Maximum gap near the Fermi level, maximum atomic spin moment and maximum shift of a host atom for point defects in crystals that contain titanium

We calculated the maximum gap near the Fermi level, maximum atomic spin moment and maximum shift of a host atom of 7 point defects in crystals that contain titanium at the PBEsol level with VASP 6.6.1. The values are listed in the table below.

| crystal | crystal structure | defect | max. gap near the Fermi level (eV) | max. spin moment of an atom (μB) | max. shift of a host atom (Å) |
|---|---|---|---|---|---|
| HfTiO4 | P2_1/m | F interstitial, cell of 25 atoms | 3.37 | 0.17 | 0.5 |
| Mg2TiGeO6 | R3 | Mg-on-Ge antisite, cell of 40 atoms | 3.26 | 0.21 | 0.2 |
| ZrTi3O8 | Pm | Ti vacancy (site 1 of 3), cell of 23 atoms | 2.16 | 0.81 | 1.5 |
| TiO2 | I4_1/amd | Ti vacancy, +2.4% biaxial strain in the (001) plane, cell of 23 atoms | 2.02 | 0.48 | 1.4 |
| TiGeO4 | Cmmm | Ge vacancy, cell of 23 atoms | 1.53 | 0.83 | 0.5 |
| TiMnO3 | R-3 | Ti-on-Mn antisite, cell of 40 atoms | 0.62 | 4.22 | 0.1 |
| TiFe2PbO6 | R3 | Pb interstitial, cell of 41 atoms | 0.22 | 3.58 | 2.0 |

In most cases, a crystal whose maximum atomic spin moment is larger has a maximum gap near the Fermi level that is smaller. The Ti vacancy in ZrTi3O8 and the Ti vacancy in TiO2 depart from this trend: the Ti vacancy in ZrTi3O8 has the larger maximum atomic spin moment (0.81 μB against 0.48 μB), yet its maximum gap near the Fermi level is larger (2.16 eV against 2.02 eV). Across the table, the maximum gap near the Fermi level is largest for the F interstitial in HfTiO4 (3.37 eV) and smallest for the Pb interstitial in TiFe2PbO6 (0.22 eV).